For 14 films that contain arsenic we calculated the minimum direct gap, electron affinity and ionisation energy with PBE+D3(BJ) in CP2K 2026.2, and the table collects those values. We took the structures as relaxed with PBEsol and then ran the calculations on them.

| crystal | crystal structure | film | minimum direct gap (eV) | electron affinity (eV) | ionisation energy (eV) |
|---|---|---|---|---|---|
| In2AsN(11-20) | P3m1 | 7.7 Å | 0.48 | 4.49 | 4.9 |
| LaZnAgAs2(11-20) | P3m1 | 8.6 Å | 0.74 | 3.08 | 3.8 |
| GaIn2As3(11-20) | P3m1 | 6.3 Å | 0.76 | 4.43 | 4.8 |
| Sr3As4(010) | Fdd2 | 8.9 Å | 0.76 | 2.59 | 3.3 |
| CuAsS(010) | Pnma | 5.6 Å | 0.90 | 4.04 | 4.9 |
| Cd2AsCl(11-20) | R3m | 8.8 Å | 0.93 | 4.17 | 5.1 |
| Al2Ga2SbAs3(11-20) | R3m | 10.2 Å | 0.96 | 4.37 | 4.9 |
| In5As2P3(100) | I-4m2 | 8.4 Å | 1.11 | 4.02 | 5.1 |
| GaAs(11-20) | wurtzite | 12.0 Å | 1.25 | 3.68 | 4.9 |
| Ga2InAs2P(11-20) | P3m1 | 8.1 Å | 1.31 | 3.91 | 5.0 |
| Al2In3Sb4As(11-20) | R3m | 4.4 Å | 1.44 | 3.63 | 5.0 |
| Ga3AsP2(010) | Cm | 11.7 Å | 1.59 | 4.13 | 5.2 |
| Al2GaSb2As(100) | Imm2 | 4.2 Å | 1.62 | 3.73 | 5.2 |
| Mg2As2O7(110) | C2/m | 10.2 Å | 3.24 | 4.47 | 7.7 |

Among these crystals, Mg2As2O7(110) has the largest minimum direct gap, 3.24 eV, while In2AsN(11-20) has the smallest, 0.48 eV. There's a tendency here. Where the ionisation energy is higher, the minimum direct gap is usually larger as well. Against the trend, Cd2AsCl(11-20) has a higher ionisation energy than GaAs(11-20), 5.1 eV against 4.9 eV, and a minimum direct gap that is smaller, 0.93 eV against 1.25 eV.